**Calculated densities of states near the Fermi level of crystals of two elements**

For 14 crystals of two elements, the densities of states near the Fermi level were calculated with rMS-RPBEl, using VASP, and are given below. Before these calculations, all structures had been relaxed with r2SCAN. The mean atomic mass was obtained from the formula of each crystal, not from the calculations.

```
crystal           DOS within 0.2 eV of the Fermi level (states/eV per atom)  mean atomic mass (u)
Al3Cu5 (Cmmm)                                                         0.183                    50
MgB2 (P6/mmm)                                                         0.224                    15
FeSi (CsCl type)                                                      0.254                    42
Ag3Sn (Pmmn)                                                          0.279                   111
CuAg (R-3m)                                                           0.286                    86
Al3Pt5 (Cmmm)                                                         0.312                   132
NiGe (Pnma)                                                           0.314                    66
Al3Pd5 (Cmmm)                                                         0.339                    77
TiSi2 (Fddd)                                                          0.354                    35
VO2 (rutile)                                                          0.441                    28
MoAs (Pnma)                                                           0.543                    85
V3Cr5 (P4/mmm)                                                        0.618                    52
NbPt8 (I4/mmm)                                                        0.878                   184
V3Ge (Pm-3n)                                                          1.461                    56
```

- Of the crystals in the table, V3Ge had the highest density of states near the Fermi level, at 1.461 states/eV per atom, and Al3Cu5 the lowest, at 0.183 states/eV per atom.
- The density of states near the Fermi level and the mean atomic mass appeared unrelated across the table.
- Splitting the table into the 3 crystals that contain vanadium and the rest gave mean densities of states near the Fermi level of 0.840 states/eV per atom and 0.361 states/eV per atom.